Mean nearest-neighbour distance and maximum zone-centre phonon frequency without LO shift of crystals of space group P6_3mc

Logged here are 11 crystals of space group P6_3mc with their mean nearest-neighbour distance and maximum zone-centre phonon frequency without LO shift, computed at the PET-MAD-S 1.6 level using UPET 0.3.1.

```
crystal     mean nearest-neighbour distance (Å)  max. phonon at Γ, no LO shift (cm⁻¹)
LuCdGe                                    2.808                                   181
CsSnAs                                    3.023                                   188
Cd2SeS                                    2.574                                   283
MgTe                                      2.799                                   292
ZnS                                       2.334                                   334
SiGe3                                     2.415                                   392
BeAgSb                                    2.475                                   432
Zr2Mo2SiC3                                2.264                                   594
ZrTiC2                                    2.087                                   678
TiGeC2                                    1.985                                   723
CuCSN                                     1.469                                  2005
```

On the whole, crystals with a higher maximum zone-centre phonon frequency without LO shift have a smaller mean nearest-neighbour distance. The tendency is not without exceptions. It does not hold for BeAgSb against ZnS: maximum zone-centre phonon frequency without LO shift 432 cm⁻¹ against 334 cm⁻¹, but mean nearest-neighbour distance 2.475 Å against 2.334 Å, so the mean nearest-neighbour distance of BeAgSb is larger.